The calculations cover 11 crystals of two elements. They were run with PET-OMat-S in UPET. The table collects the resulting elastic constant C44 and elastic constant C12.

```
crystal	C44 (GPa)	C12 (GPa)
Cd3Sb2 (Pn-3m)	3	38.7
NbMo2 (cubic Laves)	40	190.6
GeSe (R3m)	28	22.4
HfN (NiAs type)	119	143.6
ScS (NiAs type)	73	38.2
GaCo (CsCl type)	101	154.1
TaPt (P4/nmm)	113	238.6
Zr4H5 (P-42m)	33	122.0
ScIr2 (cubic Laves)	118	162.1
Mg3In (Cu3Au type)	19	27.8
KMg7 (P-6m2)	10	30.6
```

Crystals with a higher elastic constant C12 mostly have a higher elastic constant C44 as well. This is a tendency, not a strict rule. Cd3Sb2 and GeSe do not fit the tendency. Cd3Sb2 has a higher elastic constant C12 (38.7 GPa, against 22.4 GPa for GeSe). Its elastic constant C44 is lower all the same (3 GPa, against 28 GPa).

Compare Cd3Sb2 with ScS. The elastic constant C12 is almost equal, 38.7 GPa against 38.2 GPa. The elastic constant C44, however, is 3 GPa against 73 GPa. Of all crystals in the table, HfN has the highest elastic constant C44, at 119 GPa. The lowest elastic constant C44 belongs to Cd3Sb2, at 3 GPa.